Carbon-doped crystals that contain nitrogen: change in volume per atom and maximum gap near the Fermi level

Below are calculated change in volume per atom and maximum gap near the Fermi level for 14 carbon-doped crystals that contain nitrogen. Method: r2SCAN, program: VASP 6.6.1.

| crystal | crystal structure | defect | change in volume (%) | max. gap near the Fermi level (eV) |
|---|---|---|---|---|
| ScAlN2 | P3m1 | C-doped, cell of 36 atoms | 0.76 | 2.0 |
| AlIn5N6 | P3m1 | C-doped, cell of 36 atoms | 0.41 | 0.3 |
| Al2GaN3 | C222 | C-doped, cell of 24 atoms | 1.27 | 3.0 |
| Sc4InN5 | R-3m | C-doped, cell of 30 atoms | 0.80 | 0.7 |
| Li3N | P6/mmm | C-doped, cell of 32 atoms | 2.51 | 0.3 |
| Hf3N4 | I-43d | C-doped, cell of 28 atoms | 0.36 | 1.1 |
| Sc5AlN6 | C2/m | C-doped, cell of 24 atoms | 0.99 | 0.3 |
| B2PN | R3m | C-doped, cell of 28 atoms | −4.98 | 0.5 |
| YSc2Al2N5 | R3m | C-doped, cell of 40 atoms | 0.70 | 0.5 |
| ZrBN2Cl | I-4m2 | C-doped, cell of 25 atoms | 1.45 | 1.4 |
| GaN | zinc blende | C-doped, cell of 32 atoms | 0.67 | 2.0 |
| GeN2 | Pa-3 | C-doped, cell of 24 atoms | 1.29 | 2.5 |
| GaInN2 | P3m1 | C-doped, cell of 36 atoms | 0.47 | 0.5 |
| Al3P2N | P3m1 | C-doped, cell of 24 atoms | 0.09 | 0.8 |

Change in volume per atom and maximum gap near the Fermi level show no clear connection in this set of crystals. 3 of the crystals contain gallium. Their maximum gap near the Fermi level averages 1.8 eV, while the others come to 0.9 eV.